## The surface energy and mean nearest-neighbour distance of selected films that contain titanium, as calculated

The table below collects the surface energy and mean nearest-neighbour distance for 10 films that contain titanium. Every value comes from a rigid-ion Morse calculation carried out in LAMMPS.

```
crystal,crystal structure,film,surface energy (J/m²),mean nearest-neighbour distance (Å)
TiSiO4(010),Cmmm,6.3 Å,1.53,1.7704
TiZnO3(10-11),R-3,16.7 Å,1.66,1.8861
Sr2TiSnO6(100),P4/mbm,5.7 Å,1.42,2.0204
BaSrTiO4(100),I4mm,9.8 Å,1.08,2.1521
TiSnO4(100),I-4m2,3.8 Å,1.59,1.8908
Sr2TiO4(100),I4/mmm,3.9 Å,1.02,2.0881
Sc2TiSiO7(010),Cm,4.4 Å,1.59,1.7557
ZrTiO4(001),I4_1/a,5.2 Å,1.22,1.8655
TiGeO4(100),Pmn2_1,8.7 Å,2.22,1.8119
TiO2(010),Pbca,4.6 Å,1.72,1.7569
```

Of all entries, TiGeO4(100) has the highest surface energy, at 2.22 J/m², while Sr2TiO4(100) has the lowest surface energy, at 1.02 J/m². Across the table, crystals with a higher surface energy tend to have a smaller mean nearest-neighbour distance, although the trend is not strict. An example that runs the other way is TiZnO3(10-11), whose surface energy of 1.66 J/m² is higher than the 1.53 J/m² of TiSiO4(010), while its mean nearest-neighbour distance, 1.8861 Å, is larger than the 1.7704 Å found for TiSiO4(010).